## How crystals of space group P3m1 that contain arsenic compare in density of states near the Fermi level and volume per atom

The density of states near the Fermi level and volume per atom shown for these 9 crystals of space group P3m1 that contain arsenic are calculated values, obtained with PBEsol in VASP. The mean atomic mass column is read off the formula, not computed in the runs.

| crystal | DOS within 0.2 eV of the Fermi level (states/eV per atom) | mean atomic mass (u) | volume per atom (Å³) |
|---|---|---|---|
| B3AsN2 | 0.10 | 23 | 8.2 |
| InB3AsN3 | 0.15 | 33 | 12.0 |
| Ga4As3N | 0.08 | 65 | 19.8 |
| FeNiAsBr | 1.16 | 67 | 16.0 |
| AlIn2BAs4 | 0.07 | 71 | 23.1 |
| In3AsN2 | 0.16 | 75 | 19.1 |
| AlGa3Sb2As2 | 0.03 | 79 | 25.8 |
| In2AsN | 0.20 | 80 | 21.3 |
| Ga2In2BiAs3 | 0.14 | 100 | 27.6 |

B3AsN2 has the smallest volume per atom in the set, 8.2 Å³, while that of Ga2In2BiAs3 is the largest, at 27.6 Å³. Where the volume per atom is larger, the mean atomic mass is usually higher too. One pair that goes against it is Ga4As3N and FeNiAsBr. Although Ga4As3N has the larger volume per atom, 19.8 Å³ compared with 16.0 Å³, its mean atomic mass of 65 u is lower than the 67 u of FeNiAsBr. Averaged over the 3 crystals that contain gallium, the volume per atom comes to 24.4 Å³. For the others it is 16.6 Å³.